Below are calculated mean nearest-neighbour distance and work function for 17 films with (010) faces. Method: PBEsol, program: VASP.

```
crystal           crystal structure                     film  mean nearest-neighbour distance (Å)  work function (eV)
FeNiPd(010)                    Imm2                    8.8 Å                                2.484               4.671
ZrMo2N3(010)                 Cmc2_1                   15.0 Å                                2.142               4.092
TaW2Mo(010)                       –   9 Å, Ta at the surface                                2.675               4.858
LiTaO3(010)                    Cmcm                   15.1 Å                                1.881               5.389
CuAuSn2(010)                   Imm2                    5.3 Å                                2.639               4.431
ZrHfPdPtSi2(010)             Pmc2_1                   22.6 Å                                2.548               3.668
TiAl2(010)                        –  12 Å, Al at the surface                                2.708               4.325
Al6NiPt2Ru3(010)               Cmmm                    6.4 Å                                2.538               4.876
MoP2(010)                    Cmc2_1                   22.3 Å                                2.265               4.841
WMoO5(010)                     Amm2                    7.5 Å                                1.864               4.216
Rb2Pd3Se4(010)                 Fddd                    8.3 Å                                2.638               4.414
NiSi(010)                      Pmmn                    9.8 Å                                2.310               4.973
AgS(010)                       C2/c                    6.4 Å                                2.461               4.931
Ni3Pd(010)                   P2_1/m                    5.4 Å                                2.419               4.970
Ta2W2Mo(010)                   Fmm2                    6.8 Å                                2.711               4.875
Ta3CN2(010)                    Ama2                   13.5 Å                                2.053               4.708
CdPdO3(010)                      Cc                   14.2 Å                                1.959               6.210
```

There is no clear trend linking work function to mean nearest-neighbour distance among these crystals. ZrHfPdPtSi2(010) and Al6NiPt2Ru3(010) have nearly the same mean nearest-neighbour distance (2.548 Å and 2.538 Å) but clearly different values of work function: 3.668 eV and 4.876 eV.